The following table summarises volume per atom, band gap and density for 11 crystals that contain caesium. The values were computed in VASP at the r2SCAN level. The mean atomic mass is not a result of the calculations but follows from the formula.

```json
[
  {"crystal": "Cs2LiLaCl6 (Fm-3m)", "volume per atom (Å³)": 30.7, "band gap (eV)": 5.24, "density (g/cm³)": 3.4, "mean atomic mass (u)": 62},
  {"crystal": "CsNiF3 (cubic perovskite)", "volume per atom (Å³)": 14.6, "band gap (eV)": 2.98, "density (g/cm³)": 5.7, "mean atomic mass (u)": 50},
  {"crystal": "Cs3As (Fm-3m)", "volume per atom (Å³)": 43.5, "band gap (eV)": 1.22, "density (g/cm³)": 4.5, "mean atomic mass (u)": 118},
  {"crystal": "Cs2ReCl6 (Fm-3m)", "volume per atom (Å³)": 30.9, "band gap (eV)": 1.89, "density (g/cm³)": 4.0, "mean atomic mass (u)": 74},
  {"crystal": "CsLaTaFeO6 (F-43m)", "volume per atom (Å³)": 13.2, "band gap (eV)": 1.09, "density (g/cm³)": 7.6, "mean atomic mass (u)": 60},
  {"crystal": "CsHgSb (P6_3/mmc)", "volume per atom (Å³)": 40.8, "band gap (eV)": 0.00, "density (g/cm³)": 6.2, "mean atomic mass (u)": 152},
  {"crystal": "CsHfF3 (cubic perovskite)", "volume per atom (Å³)": 17.1, "band gap (eV)": 0.00, "density (g/cm³)": 7.2, "mean atomic mass (u)": 74},
  {"crystal": "CsLiTa2O6 (P4/mmm)", "volume per atom (Å³)": 13.1, "band gap (eV)": 2.44, "density (g/cm³)": 7.6, "mean atomic mass (u)": 60},
  {"crystal": "CsRbPdIBr5 (Imm2)", "volume per atom (Å³)": 34.8, "band gap (eV)": 0.47, "density (g/cm³)": 4.5, "mean atomic mass (u)": 95},
  {"crystal": "Cs2O (Pnma)", "volume per atom (Å³)": 31.0, "band gap (eV)": 2.16, "density (g/cm³)": 5.0, "mean atomic mass (u)": 94},
  {"crystal": "CsCdN3O6 (R3)", "volume per atom (Å³)": 14.7, "band gap (eV)": 2.75, "density (g/cm³)": 3.9, "mean atomic mass (u)": 35}
]
```

A larger band gap mostly goes with a lower mean atomic mass. The tendency does not hold for Cs3As compared with CsHfF3. With band gap values of 1.22 eV and 0.00 eV, their mean atomic masses are 118 u and 74 u, so the mean atomic mass of Cs3As is higher.

Some of the crystals considered exist only on paper. Calculations of this kind do not settle whether all of them can be made.